**Bulk moduli, calculated for crystals of space group Pm**

This table holds calculated bulk moduli for 7 crystals of space group Pm. The method was PET-OMat-S+D3(BJ), and the program was UPET. Unlike the other columns, mean atomic mass is taken from the formula, not calculated.

```json
[
  {"crystal": "Al4SbAsP2", "mean atomic mass (u)": 46, "bulk modulus (GPa)": 72.4},
  {"crystal": "Ga4SbAsP2", "mean atomic mass (u)": 67, "bulk modulus (GPa)": 65.9},
  {"crystal": "In4SbAsP2", "mean atomic mass (u)": 90, "bulk modulus (GPa)": 53.2},
  {"crystal": "W3MoTe4Se4", "mean atomic mass (u)": 123, "bulk modulus (GPa)": 49.9},
  {"crystal": "Bi4SbAs3Te6Se6", "mean atomic mass (u)": 121, "bulk modulus (GPa)": 39.0},
  {"crystal": "Bi4Sb4Te3Se3S6", "mean atomic mass (u)": 107, "bulk modulus (GPa)": 35.7},
  {"crystal": "BiSb3Te3Se3", "mean atomic mass (u)": 119, "bulk modulus (GPa)": 35.5}
]
```

Al4SbAsP2 has the highest bulk modulus in the table, 72.4 GPa. The lowest belongs to BiSb3Te3Se3, with 35.5 GPa. Broadly, mean atomic mass falls as bulk modulus rises. An exception is W3MoTe4Se4. Its bulk modulus, 49.9 GPa, is higher than that of Bi4Sb4Te3Se3S6, 35.7 GPa, but its mean atomic mass, 123 u, is higher than the 107 u of Bi4Sb4Te3Se3S6. Mean bulk modulus: 40.0 GPa for the 4 crystals that contain selenium, 63.8 GPa for the others. In the series Al4SbAsP2 72.4 GPa, Ga4SbAsP2 65.9 GPa, In4SbAsP2 53.2 GPa, one element moves down its group and the bulk modulus falls each time.